## Summary of distance to the site's neighbours and change in volume per atom for point defects in crystals that contain selenium

For 11 point defects in crystals that contain selenium, the distance to the site's neighbours and change in volume per atom were calculated with PBE+D3(BJ), using GPAW. The results are given in the table below.

| crystal | crystal structure | defect | mean distance to neighbours (Å) | change in volume (%) |
|---|---|---|---|---|
| Ga3InTeSe3 | P3m1 | Ge-doped, cell of 32 atoms | 2.6258 | -0.803 |
| WMo3Se2S6 | P3m1 | 25% N | 2.0470 | -3.055 |
| Ga2SeS | P6_3mc | 12.5% Cl, −1.5% biaxial strain in the (0001) plane | 2.5869 | 0.382 |
| HfSe2 | CdI2 type | 12.5% P, −1% biaxial strain in the (0001) plane | 2.5530 | -2.368 |
| PtSn3Se8 | P2/m | Sb-doped, cell of 24 atoms | 2.7724 | 0.193 |
| WSe2 | P6_3/mmc | Nb-doped, cell of 24 atoms | 2.5619 | 0.223 |
| TiPtTe2Se2 | P3m1 | 25% Bi | 2.7551 | 0.142 |
| NbWSeS3 | P3m1 | 8.33% Br | 2.5977 | 0.010 |
| Mo2Se3S | P3m1 | P-doped, cell of 24 atoms | 2.4168 | -0.944 |
| HfSn2SeS5 | P3m1 | Sb-doped, cell of 36 atoms | 2.9609 | 0.532 |
| Mo4Se7S | P3m1 | As-doped, cell of 36 atoms | 2.5313 | -0.481 |

At the upper end of the change in volume per atom values is Sb-doped HfSn2SeS5, with 0.532 %. At the lower end is WMo3Se2S6 with 25% N, with -3.055 %. The distance to the site's neighbours and the change in volume per atom mostly move in the same direction. A crystal with a larger distance to the site's neighbours usually also has a larger change in volume per atom. One exception: Ge-doped Ga3InTeSe3 has a larger distance to the site's neighbours than Nb-doped WSe2 (2.6258 Å against 2.5619 Å), while the change in volume per atom of Ge-doped Ga3InTeSe3 is smaller (-0.803 % against 0.223 %). In the comparison of TiPtTe2Se2 with 25% Bi with Ga2SeS with 12.5% Cl, the tendency is broken as well. The distance to the site's neighbours is 2.7551 Å for TiPtTe2Se2 with 25% Bi and 2.5869 Å for Ga2SeS with 12.5% Cl, so TiPtTe2Se2 with 25% Bi has the larger distance to the site's neighbours. The change in volume per atom of TiPtTe2Se2 with 25% Bi is still smaller, with 0.142 % against 0.382 %. Taking the 3 crystals that contain molybdenum as one group, their mean change in volume per atom is -1.493 %. The remaining crystals have a mean of -0.211 %.